Calculations with HSEsol in VASP yield the band gap and ionisation energy of 10 films with (100) faces, which the table collects. The crystal structures had been relaxed beforehand with PBE.

| crystal | crystal structure | film | band gap (eV) | ionisation energy (eV) |
|---|---|---|---|---|
| GaInSbAs(100) | Pmm2 | 10.9 Å | 1.0 | 5.0 |
| AuPS4(100) | I-4 | 13.1 Å | 1.2 | 6.5 |
| Al2SbAs(100) | P-4m2 | 19.1 Å | 1.3 | 5.4 |
| AlGa2Sb3(100) | Imm2 | 8.8 Å | 1.3 | 5.1 |
| Si2Ge3Sn(100) | I-4m2 | 4.1 Å, H-capped | 2.1 | 5.2 |
| SnPb4SeS4(100) | I4mm | 4.3 Å | 2.2 | 5.3 |
| Na4MgTe2Cl2(100) | I4/mmm | 5.9 Å | 2.8 | 5.3 |
| HfNF(100) | Pmn2_1 | 5.0 Å | 3.2 | 6.7 |
| ZrTiO4(100) | I-4m2 | 7.8 Å | 4.4 | 7.9 |
| Al2O3(100) | C2/m | 11.6 Å | 6.0 | 8.3 |

- Of the crystals in the table, Al2O3(100) has the highest ionisation energy, 8.3 eV, and GaInSbAs(100) the lowest ionisation energy, 5.0 eV.
- In most cases, where the band gap is larger, the ionisation energy is higher too.
- Si2Ge3Sn(100) and AuPS4(100) depart from this pattern. The band gap is larger for Si2Ge3Sn(100) (2.1 eV) than for AuPS4(100) (1.2 eV), yet the ionisation energy of Si2Ge3Sn(100), at 5.2 eV, is lower than the 6.5 eV found for AuPS4(100).
- A mean ionisation energy of 5.2 eV is found for the 3 crystals that contain antimony, compared with 6.5 eV for the rest.